**Minimum direct gaps of crystals that contain sulfur**

Calculated values of minimum direct gaps are given for 14 crystals that contain sulfur. The calculations used rSCAN in VASP 6.6.1. Structures come from an earlier relaxation with r2SCAN. The mean atomic mass column follows directly from each formula and was not calculated.

```
crystal                mean atomic mass (u)  minimum direct gap (eV)
Ba3WS6 (Fm-3m)                         78.8                     0.36
ZnSn2Pb3S6 (P4mm)                      93.1                     0.44
ZnCu2GeSe2S2 (Pmn2_1)                  60.9                     0.62
Cd6Se5S (Cm)                           91.8                     1.02
Zn2CdHgS4 (R3m)                        71.5                     1.04
Cd5Se2S3 (Cm)                          81.6                     1.22
SrSnS2 (P2_1/c)                        67.6                     1.69
LiTaS2 (P6_3/mmc)                      63.0                     1.76
ZrSnS4 (I-4)                           56.4                     1.90
NaBiS2 (R-3m)                          74.0                     1.93
CdZnS2 (Pmn2_1)                        60.5                     1.96
Zr3TiS2O6 (Pm)                         40.1                     2.03
K4HfCS6 (Imm2)                         44.9                     2.37
NaYS2 (R-3m)                           44.0                     3.52
```

The minimum direct gap of NaYS2 is the largest in the table, at 3.52 eV, and that of Ba3WS6 the smallest, at 0.36 eV. The mean atomic mass and the minimum direct gap broadly run in opposite directions: crystals with a higher mean atomic mass generally have a smaller minimum direct gap. Compare NaBiS2 with ZnCu2GeSe2S2: the mean atomic mass is 74.0 u against 60.9 u, so higher for NaBiS2, while the minimum direct gap of NaBiS2 is larger, 1.93 eV against 0.62 eV. A further exception is Cd6Se5S against Ba3WS6. Cd6Se5S has the higher mean atomic mass (91.8 u against 78.8 u), yet its minimum direct gap, at 1.02 eV, is larger than the 0.36 eV of Ba3WS6. With mean atomic mass values of 60.9 u and 60.5 u, ZnCu2GeSe2S2 and CdZnS2 are nearly matched, while their minimum direct gap values of 0.62 eV and 1.96 eV are not.